### The density, mean nearest-neighbour distance and formation energy of crystals of space group Cm that contain carbon

The density, mean nearest-neighbour distance and formation energy of 11 crystals of space group Cm that contain carbon are shown below. They were computed with GPAW at the LDA level.

| crystal | density (g/cm³) | mean nearest-neighbour distance (Å) | formation energy (eV/atom) |
|---|---|---|---|
| Si10GeC | 2.8 | 2.190 | 0.138 |
| Si7Ge8C | 4.2 | 2.265 | 0.128 |
| Si3Ge6C | 4.6 | 2.222 | 0.214 |
| GeSiC2 | 4.7 | 1.894 | 0.068 |
| ZrSiC2 | 4.9 | 1.949 | −0.117 |
| SiGe3C | 5.1 | 2.055 | 0.318 |
| NbSiC2 | 5.4 | 1.925 | 0.050 |
| SiGe6C3 | 5.5 | 2.047 | 0.446 |
| Ge3C2 | 6.0 | 1.908 | 0.605 |
| GeSnC2 | 6.6 | 2.012 | 0.601 |
| WMoC2S2 | 8.6 | 1.883 | 0.292 |

The mean nearest-neighbour distance and the density tend to move in opposite directions. A larger mean nearest-neighbour distance usually goes with a lower density. SiGe6C3 goes against this tendency when set beside GeSiC2. Its mean nearest-neighbour distance is larger (2.047 Å against 1.894 Å). Its density is higher (5.5 g/cm³ against 4.7 g/cm³). An additional exception involves GeSnC2 and NbSiC2. GeSnC2 has a larger mean nearest-neighbour distance, with 2.012 Å against 1.925 Å for NbSiC2. Its density of 6.6 g/cm³ is nevertheless higher than the 5.4 g/cm³ of NbSiC2. Of the crystals in the table, WMoC2S2 has the highest density, at 8.6 g/cm³. Si10GeC has the lowest, at 2.8 g/cm³.